### Computed Poisson's ratio and volume per atom, crystals that contain calcium

The table gives Poisson's ratio and volume per atom for 10 crystals that contain calcium, calculated with SevenNet-0 in SevenNet.

| crystal | Poisson's ratio | volume per atom (Å³) |
|---|---|---|
| Ca3SnSe (Pm-3m) | 0.2931 | 31.9 |
| Ca3SnS (Pm-3m) | 0.2933 | 29.7 |
| Ca6Ge2SO (Fm-3m) | 0.2787 | 24.8 |
| Cs2CaV4O12 (P4/mmm) | 0.3463 | 18.6 |
| Ca3SeO2 (P-3m1) | 0.2630 | 17.9 |
| CaNi4Si2Pb (P-6m2) | 0.3369 | 16.4 |
| Ca4OF6 (P4_2/nmc) | 0.2931 | 14.9 |
| BaCaSn2O6 (P4/mmm) | 0.2754 | 14.0 |
| SrCaNb2O6 (P4/mmm) | 0.3435 | 13.5 |
| CaV2O6 (Fm-3m) | 0.2930 | 11.8 |

No clear pattern links the volume per atom to the Poisson's ratio among these crystals. Of the crystals listed, Cs2CaV4O12 has the highest Poisson's ratio (0.3463). The lowest belongs to Ca3SeO2 (0.2630). For Ca3SnS and Ca4OF6 the Poisson's ratio is nearly equal, 0.2933 against 0.2931, whilst the volume per atom is 29.7 Å³ against 14.9 Å³. Whether every one of these crystals can actually be made is not something these calculations reveal. Some are known only on paper.